## Films that contain cobalt: calculated work function and net spin moment per atom

The table below lists the work function and net spin moment per atom of 18 films that contain cobalt, calculated with PBE in VASP.

| crystal | crystal structure | film | work function (eV) | net moment per atom (μB) |
|---|---|---|---|---|
| Mn2FeCo(110) | F-43m | 4.0 Å | 4.4 | 2.9 |
| MnFe2Co(010) | Imm2 | 8.1 Å | 4.7 | 2.3 |
| Fe2Co5(100) | C2/m | 7.9 Å | 4.3 | 2.0 |
| FeCoNi(11-20) | P3m1 | 3.8 Å | 4.3 | 1.8 |
| AlFe2Co3(110) | P4/mmm | 4.0 Å | 4.7 | 1.6 |
| Co2NiIr(100) | – | 10 Å, Co at the surface | 4.7 | 1.1 |
| CoRh2(11-20) | – | 8 Å, Co at the surface | 4.5 | 1.1 |
| TiFeCo2(110) | – | 8 Å, Ti at the surface | 4.2 | 1.1 |
| Co3Ag2Rh(11-20) | – | 8 Å, Rh at the surface | 4.5 | 1.1 |
| CoNiPt(010) | Imm2 | 9.1 Å | 4.9 | 1.0 |
| CoNi2Pd(010) | C2/m | 5.2 Å | 4.5 | 0.9 |
| FeCo3B2(110) | Fmm2 | 7.3 Å | 4.6 | 0.9 |
| Co2RhRu(110) | P4/mmm | 7.4 Å | 4.8 | 0.8 |
| TiCoO3(0001) | R-3 | 14.0 Å | 4.7 | 0.6 |
| CoRhAs(010) | Pnma | 3.8 Å | 4.7 | 0.6 |
| Al2GaCo3(100) | – | 8 Å, Ga at the surface | 4.4 | 0.4 |
| ZrTiCoSi2(100) | I-4m2 | 5.7 Å | 4.0 | 0.2 |
| TiAl2CoPt2(010) | Amm2 | 3.9 Å | 3.9 | 0.0 |

Within this set, the net spin moment per atom does not follow the work function in any clear way. Averaged over the 7 crystals that contain iron, the net spin moment per atom is 1.8 μB. For the remaining crystals the mean is 0.7 μB.